## Minimum direct gap, Grüneisen parameter and linear thermal expansion coefficient at 300 K of crystals that contain sodium

Using PBEsol in VASP, minimum direct gap, Grüneisen parameter and linear thermal expansion coefficient at 300 K were calculated for 7 crystals that contain sodium, and the table gives the results.

| crystal | structure | minimum direct gap (eV) | Grüneisen parameter at 300 K | linear thermal expansion at 300 K (×10⁻⁶/K) |
|---|---|---|---|---|
| NaSnN | P6_3mc | 1.37 | 1.156 | 14.67 |
| NaSrP | P-62m | 1.25 | 1.412 | 18.42 |
| NaCaP | P-62m | 1.28 | 1.476 | 18.90 |
| NaGaSe2 | R-3m | 0.87 | 1.556 | 20.61 |
| Na2HgO2 | I4/mmm | 1.82 | 1.497 | 26.57 |
| NaAgCl2 | P4/mmm | 3.27 | 2.250 | 35.14 |
| NaCNO | R3m | 4.56 | 1.306 | 38.07 |

Looking at the minimum direct gap alone, the range runs from 0.87 eV for NaGaSe2 to 4.56 eV for NaCNO. The minimum direct gap and the linear thermal expansion coefficient at 300 K tend to rise together: a crystal whose minimum direct gap is larger usually has a larger linear thermal expansion coefficient at 300 K. NaSnN runs against this: its minimum direct gap is larger than that of NaGaSe2 (1.37 eV against 0.87 eV), yet its linear thermal expansion coefficient at 300 K, 14.67 ×10⁻⁶/K, is smaller than the 20.61 ×10⁻⁶/K of NaGaSe2.